For 8 crystals of space group Cm, the effective hole mass, minimum direct gap, effective electron mass and volume per atom were calculated with r2SCAN using VASP, and the results are given below.

```
crystal      hole mass (mₑ)  minimum direct gap (eV)  electron mass (mₑ)  volume per atom (Å³)
GaBiO3                0.962                    3.406                0.38                13.071
YScAlInN4             0.682                    2.197                0.46                12.090
NaLiY2Se4             0.467                    1.930                0.47                24.249
AlGa2BP4              0.266                    1.380                0.43                17.956
Al5GaSb2P4            0.318                    0.993                0.35                23.123
Zn2CdHgTe4            0.168                    0.815                0.07                31.878
Al2GaBAs4             0.238                    0.543                0.21                20.469
Zn2CdHg3Te6           0.113                    0.419                0.04                33.013
```

Of all entries, NaLiY2Se4 has the largest effective electron mass, 0.47 mₑ, and Zn2CdHg3Te6 the smallest, 0.04 mₑ. As a tendency, the minimum direct gap grows with the effective electron mass across these crystals. NaLiY2Se4 has a larger effective electron mass than GaBiO3 (0.47 mₑ against 0.38 mₑ), yet its minimum direct gap is smaller: 1.930 eV against 3.406 eV.